### Calculated density, lattice parameter a, formation energy and minimum optical phonon frequency of crystals of space group Fm-3m that contain selenium

The table below collects the calculated density, lattice parameter a, formation energy and minimum optical phonon frequency of 8 crystals of space group Fm-3m that contain selenium, obtained with MACE-MPA-0 in MACE.

```
crystal     density (g/cm³)  a (Å)  formation energy (eV/atom)  min. optical phonon at Γ (cm⁻¹)
Ba2ScNbSe6             5.23  10.40                      -1.412                              -63
Ba2ZrTiSe6             5.33  10.34                      -1.495                              -76
Sr2MgReSe6             5.44  10.16                      -0.838                              -71
La2ScFeSe6             5.95   9.83                      -1.161                             -108
La2TiCuSe6             6.01   9.84                      -1.086                             -100
Ba2AlOsSe6             6.18  10.12                      -0.820                              -96
La2TiFeSe6             6.18   9.72                      -1.111                              -99
ScTaPb2Se6             6.90  10.24                      -0.617                             -102
```

As a rule, the minimum optical phonon frequency tends to be lower where the density is higher. Against this tendency, Ba2AlOsSe6 has a higher density than La2ScFeSe6 (6.18 g/cm³ against 5.95 g/cm³) but a higher minimum optical phonon frequency (-96 cm⁻¹ against -108 cm⁻¹). Negative values in the phonon table are the conventional way of listing imaginary frequencies. Where they occur, the structure is not stable in the form given.